# Maximum gap near the Fermi level and maximum atomic spin moment of point defects in crystals that contain aluminium

All values of maximum gap near the Fermi level and maximum atomic spin moment in this table come from HSE06@PBE calculations performed with GPAW 26.7.0 on 7 point defects in crystals that contain aluminium. Before these calculations, the structures had been relaxed with PBEsol.

```
crystal,crystal structure,defect,max. gap near the Fermi level (eV),max. spin moment of an atom (μB)
LiAlO2,R-3m,"Ge-doped, +1% biaxial strain in the (0001) plane, cell of 52 atoms",4.4,0.3
GaAlN2,Pmc2_1,"Al vacancy, cell of 31 atoms",2.3,0.2
AlF3,R-3c,"Al vacancy, cell of 31 atoms",8.6,0.3
AlCl3,–,"16.7% Se, sheet",3.5,0.4
K2AlF5,P4/mmm,"Hg-doped, cell of 32 atoms",4.4,0.3
AlH6ClO4,C2/c,"Se-doped, cell of 48 atoms",3.5,0.4
Al2AsPO8,I-4,"Hg-doped, cell of 24 atoms",3.7,0.2
```

No clear relation between the maximum atomic spin moment and the maximum gap near the Fermi level is apparent in this table.